Calculated density and volume per atom for crystals of space group P4_2/mmc

The table covers 9 crystals of space group P4_2/mmc. Its columns give the density and volume per atom, computed with SevenNet-l3i5 in SevenNet 0.13.0. Unlike the other values, the mean atomic mass is simply worked out from the formula.

```
crystal	density (g/cm³)	mean atomic mass (u)	volume per atom (Å³)
HoPtBi	11.93	189.7	26.39
ScCoTe	6.61	77.2	19.37
PtS	9.86	113.6	19.12
BaSrZrHfO6	6.62	59.1	14.81
CoRu2Sn	10.68	94.9	14.76
BaSrHfTiO6	6.67	54.7	13.62
ZrH	5.78	46.1	13.24
CuO	5.93	39.8	11.13
TiH	4.07	24.4	9.96
```

Here mean atomic mass and volume per atom mostly rise together. A higher mean atomic mass usually comes with a larger volume per atom. Compare PtS and ScCoTe. PtS has the higher mean atomic mass, 113.6 u against 77.2 u. But its volume per atom, 19.12 Å³, is smaller than the 19.37 Å³ of ScCoTe. Of all the crystals here, HoPtBi has the largest volume per atom: 26.39 Å³. At the other end sits TiH, with 9.96 Å³.